Calculated with PBEsol in GPAW, the densities of states near the Fermi level of 14 crystals that contain silver are collected in the table below. All calculations start from structures relaxed with PBE. No calculation is involved in the mean atomic mass, which is taken from the formula.

```
crystal	mean atomic mass (u)	DOS within 0.2 eV of the Fermi level (states/eV per atom)
RbAgF3 (I4/mcm)	50.1	0.22
K5Ag3 (P3m1)	64.9	0.53
AlCoAgAs (Pm)	67.2	0.58
Li2Ag5 (C2/m)	79.0	0.29
MgAg2SnSe4 (C2/m)	84.3	0.35
Co3Ag5Ru2 (P-6m2)	91.8	0.83
FeAg3 (Cu3Au type)	94.9	1.63
GaCuAg5Sn (Pmm2)	98.9	0.27
Ag3Sn (Pmmn)	110.6	0.28
Cu3Ag3Bi2 (Pmm2)	116.5	0.39
AgInTe2 (P-42_1m)	119.5	0.29
CuAgAu2Sn2 (Immm)	133.8	0.36
In2Ag2Au3Sn2 (Imm2)	141.5	0.35
AgW3 (P2/m)	164.8	0.72
```

There is no clear link between density of states near the Fermi level and mean atomic mass among these crystals. The highest density of states near the Fermi level in the table belongs to FeAg3 (1.63 states/eV per atom), the lowest to RbAgF3 (0.22 states/eV per atom).